# Calculation record: density and mean nearest-neighbour distance of crystals of two elements

Listed below are 11 crystals of two elements with their density and mean nearest-neighbour distance, calculated in UPET at the PET-MAD-S 1.6 level. The mean atomic mass requires no calculation. It is fixed by the formula.

| crystal | structure | density (g/cm³) | mean atomic mass (u) | mean nearest-neighbour distance (Å) |
|---|---|---|---|---|
| TiO2 | Pnma | 2.77 | 26.6 | 1.82 |
| IrSi | Pnma | 12.70 | 110.2 | 2.39 |
| Si3Ge5 | P-43m | 4.27 | 55.9 | 2.41 |
| Al5Ni3 | P4/mmm | 5.06 | 38.9 | 2.53 |
| Ti5Si3 | P6_3/mcm | 4.36 | 40.4 | 2.56 |
| SiSn3 | Imm2 | 5.10 | 96.1 | 2.62 |
| RuSb4 | P2_1/c | 7.73 | 117.6 | 2.67 |
| GeSn | F222 | 6.84 | 95.7 | 2.79 |
| CaSe | P6_3/mmc | 3.09 | 59.5 | 2.90 |
| NbIn | I4_1/amd | 8.76 | 103.9 | 2.93 |
| Rb2Se | antifluorite | 3.20 | 83.3 | 3.48 |

As a tendency, the crystals with the higher densities also have the higher mean atomic masses. Compared with CaSe, Al5Ni3 has a higher density (5.06 g/cm³ against 3.09 g/cm³) but a mean atomic mass that is lower (38.9 u against 59.5 u). This pair runs against the tendency. Density equals mean atomic mass over volume per atom. For CaSe the volume per atom is 32.01 Å³, for Al5Ni3 it is 12.75 Å³. The extra room taken by the atoms of CaSe makes it less dense than Al5Ni3 despite their greater mass. Ti5Si3 and Rb2Se form another exception. Of the two, Ti5Si3 has the higher density, 4.36 g/cm³ against 3.20 g/cm³, but its mean atomic mass of 40.4 u is lower than the 83.3 u of Rb2Se. The lower density of Rb2Se comes from its larger volume per atom: 43.24 Å³, compared with 15.39 Å³ for Ti5Si3. This outweighs the heavier atoms of Rb2Se. Of all entries, IrSi has the highest density (12.70 g/cm³) and TiO2 the lowest density (2.77 g/cm³).